For 6 films that contain barium we calculated the minimum direct gap, ionisation energy and electron affinity with HSEsol, using VASP 6.6.1. The results are collected in the table below. Keep in mind that the geometries come from an earlier relaxation with PBE.

```
crystal,crystal structure,film,minimum direct gap (eV),ionisation energy (eV),electron affinity (eV)
BaSnF6(11-20),R-3,11.4 Å,7.2,10.99,3.80
BaCl2(110),fluorite,7.7 Å,5.7,6.93,1.22
BaSrH4(101),P4/mmm,3.5 Å,3.6,5.03,1.64
Ba2Sr3O5(001),–,"13 Å, Ba at the surface",2.5,3.21,1.03
BaMgAg2O4(001),–,"9 Å, Mg at the surface",1.9,6.32,4.42
BaYbPBr(11-20),R3m,8.9 Å,1.8,3.85,2.03
```

The largest minimum direct gap in the table belongs to BaSnF6(11-20), and the smallest minimum direct gap belongs to BaYbPBr(11-20). The table shows a positive tendency between ionisation energy and minimum direct gap. A higher ionisation energy mostly comes with a larger minimum direct gap. When BaMgAg2O4(001) and BaSrH4(101) are compared, the tendency is reversed: BaMgAg2O4(001) has the higher ionisation energy, 6.32 eV against 5.03 eV, yet its minimum direct gap is smaller, 1.9 eV against 3.6 eV.